Crystals that contain sulfur: band gap and mean nearest-neighbour distance

I calculated the band gap and mean nearest-neighbour distance of 12 crystals that contain sulfur with r2SCAN+D3(BJ). The program used was GPAW 26.7.0. The results are collected in the table.

```
crystal       structure  band gap (eV)  mean nearest-neighbour distance (Å)
Nb2W2TeSe2S5         Pm           0.00                                2.476
TaWSe2S2          P-6m2           0.00                                2.497
Bi2Sb2Te5S         C2/m           0.31                                3.007
NbWTe2S2             Cm           0.00                                2.522
TaNbTe2SeS         P3m1           0.00                                2.618
Be2SeS            P-4m2           2.95                                2.145
TaMo3Se3S5         P3m1           0.00                                2.460
GeS2             P3_121           2.17                                2.229
Mo2SeS3              Cm           0.93                                2.418
AsS           rock salt           0.00                                2.642
InPS4              I222           2.35                                2.134
As2SeS2          I4_1md           1.90                                2.309
```

In most cases, a larger band gap goes with a smaller mean nearest-neighbour distance. One exception can be seen when Bi2Sb2Te5S is compared with Nb2W2TeSe2S5. Bi2Sb2Te5S has the larger band gap, 0.31 eV against 0.00 eV. But its mean nearest-neighbour distance is larger, 3.007 Å against 2.476 Å. Among these crystals, the mean nearest-neighbour distance is largest for Bi2Sb2Te5S, with 3.007 Å. It is smallest for InPS4, with 2.134 Å.